For 12 point defects in crystals that contain platinum, we calculated defect formation energy and density of states near the Fermi level with PBE+D3(BJ) as implemented in GPAW 26.7.0, and the results are collected below.

```
crystal     crystal structure                                                                defect  defect formation energy (eV)  DOS within 0.4 eV of the Fermi level (states/eV per atom)
PtTe2               CdI2 type                                      O interstitial, cell of 28 atoms                        −0.028                                                       0.36
Pt5Se6S4                   Cm                            Pt vacancy (site 4 of 5), cell of 29 atoms                         2.856                                                       0.33
PdPtTe2S2                  Pm                   S vacancy (next to 2 Pd and 1 Pt), cell of 23 atoms                         1.609                                                       0.38
Pt3TeSe5                   Cm           Te-on-Pt antisite (next to 5 Se and 1 Te), cell of 27 atoms                         1.486                                                       0.33
PtSnSe4                 P-3m1                                     Sn interstitial, cell of 25 atoms                         1.088                                                       0.34
PtSe2               CdI2 type  Pt vacancy, −2% biaxial strain in the (0001) plane, cell of 26 atoms                         1.071                                                       0.30
TiPtSe3S                 P3m1                            Se vacancy (site 3 of 3), cell of 23 atoms                         1.822                                                       0.39
TiPt2Se4S2               P3m1            Ti-on-Pt antisite (next to 3 S and 3 Se), cell of 36 atoms                        −1.700                                                       0.35
NiPtTe2                   R3m                                   Te-on-Pt antisite, cell of 28 atoms                         0.963                                                       0.51
TiPtSe4                 P-3m1                           Se vacancy (next to 3 Pt), cell of 23 atoms                         1.925                                                       0.38
Pt2Te3                   R-3m           Te-on-Pt antisite (next to 3 Pt and 3 Te), cell of 30 atoms                         1.800                                                       0.40
TaPt3Se7S                P3m1                            Pt vacancy (site 3 of 3), cell of 35 atoms                         2.988                                                       0.47
```

For the defect formation energy, the extremes are the Pt vacancy in TaPt3Se7S (2.988 eV) and the Ti-on-Pt antisite in TiPt2Se4S2 (−1.700 eV). Knowing the defect formation energy of a crystal here tells you little about its density of states near the Fermi level. The defects are neutral, and their energies are for atoms exchanged with the pure elements.